On the effective hole mass and minimum direct gap of crystals that contain indium

Set out below are the effective hole mass and minimum direct gap of 12 crystals that contain indium. Every value was calculated with VASP, using rSCAN. All structures had been relaxed beforehand at the r2SCAN level.

| crystal | hole mass (mₑ) | minimum direct gap (eV) |
|---|---|---|
| AlGaIn4As6 (Cm) | 0.08 | 0.419 |
| In2AsP (I-42d) | 0.10 | 0.511 |
| Ga2In2AsP3 (R3m) | 0.18 | 0.617 |
| In3AsP2 (I-4m2) | 0.12 | 0.650 |
| ScIn3Bi2N6 (C2) | 0.32 | 0.788 |
| AlInAg2Te4 (I-4) | 0.25 | 1.024 |
| Al2In3As3P2 (R3m) | 0.21 | 1.036 |
| AlGaIn6S8 (Amm2) | 0.57 | 1.116 |
| Al2Ga2InN5 (R3m) | 0.68 | 1.367 |
| Sc3In2N5 (Immm) | 0.55 | 1.473 |
| Al2Ga3InN6 (Cm) | 0.67 | 2.272 |
| Al3In2N5 (Immm) | 0.60 | 2.707 |

Taken as a whole, the table shows the effective hole mass increasing with the minimum direct gap, albeit not in every case. Compare Al2In3As3P2 with ScIn3Bi2N6: the minimum direct gap is larger for Al2In3As3P2 (1.036 eV, against 0.788 eV), whereas the effective hole mass is smaller (0.21 mₑ, against 0.32 mₑ).

Likewise, Al3In2N5 has a larger minimum direct gap than Al2Ga2InN5 (2.707 eV and 1.367 eV respectively), but the effective hole mass of Al3In2N5, at 0.60 mₑ, is smaller than that of Al2Ga2InN5, at 0.68 mₑ. Averaged over the 5 crystals that contain nitrogen, the minimum direct gap is 1.721 eV, compared with 0.768 eV for the others. No crystal in the table exceeds Al3In2N5 in minimum direct gap (2.707 eV), and none falls below AlGaIn4As6 (0.419 eV).